Below are 10 crystals of three elements. Their formation energy and mean nearest-neighbour distance were calculated with PBE. The program was Quantum ESPRESSO.

| crystal | formation energy (eV/atom) | mean nearest-neighbour distance (Å) |
|---|---|---|
| GeSn5N8 (Pm) | 0.32 | 2.00 |
| InNiAg (P6_3/mmc) | 0.15 | 2.70 |
| LiBe2Ge2 (P4/nmm) | 0.01 | 2.40 |
| CaZn3Te4 (Amm2) | -0.62 | 2.72 |
| Pd4SiGe (P-6) | -0.62 | 2.52 |
| ZnCd3Se4 (P-43m) | -0.63 | 2.57 |
| AlB5N6 (R3) | -1.05 | 1.60 |
| Na3SI (Pm-3m) | -1.16 | 2.89 |
| Zr3Ti2N5 (C2/m) | -1.70 | 2.19 |
| Ti3AlO6 (R3) | -2.85 | 1.94 |

No crystal in the table has a formation energy above that of GeSn5N8, which is 0.32 eV/atom. No crystal has one below that of Ti3AlO6, which is -2.85 eV/atom. For these crystals, knowing the formation energy does not help to guess the mean nearest-neighbour distance. Group the crystals by whether they contain germanium. There are 3 that do, with a mean formation energy of -0.10 eV/atom. The others have a mean formation energy of -1.12 eV/atom.